Computed density and volume per atom of crystals that contain aluminium

VASP 6.6.1 calculations with PBE give the density and volume per atom of the 11 crystals that contain aluminium listed here. The column of mean atomic mass follows directly from each formula.

```
crystal	mean atomic mass (u)	density (g/cm³)	volume per atom (Å³)
AlSi11N15 (Pm)	20	3.0	11.02
Al2C (I4/mmm)	22	3.1	11.74
Al2O (Fmmm)	23	2.5	15.43
Al3Cl (P-6m2)	29	2.7	18.02
V3Al13 (R32)	31	3.4	15.59
AlGa2N3 (P-3m1)	35	6.2	9.31
Al5As (P4/mmm)	35	2.2	26.91
Zr2Al3N (Cmmm)	46	4.4	17.26
AlNi5 (P4/mmm)	53	7.9	11.26
Al2InAs3 (Cm)	66	4.3	25.44
Ta2AlN2 (P-4m2)	83	8.0	17.36
```

A higher mean atomic mass tends to go with a higher density. Al5As and Al2C run against this trend. The mean atomic mass of Al5As is higher (35 u against 22 u), but its density is lower (2.2 g/cm³ against 3.1 g/cm³). The lower density of Al5As relative to Al2C, despite heavier atoms, follows from its larger volume per atom: 26.91 Å³ against 11.74 Å³. Al2O and AlSi11N15 also deviate, since Al2O has the higher mean atomic mass (23 u vs. 20 u) but the lower density (2.5 g/cm³ vs. 3.0 g/cm³). Al2O has heavier atoms than AlSi11N15, yet a lower density. The reason is its volume per atom of 15.43 Å³, compared with 11.02 Å³. The density ranges from 2.2 g/cm³ for Al5As to 8.0 g/cm³ for Ta2AlN2.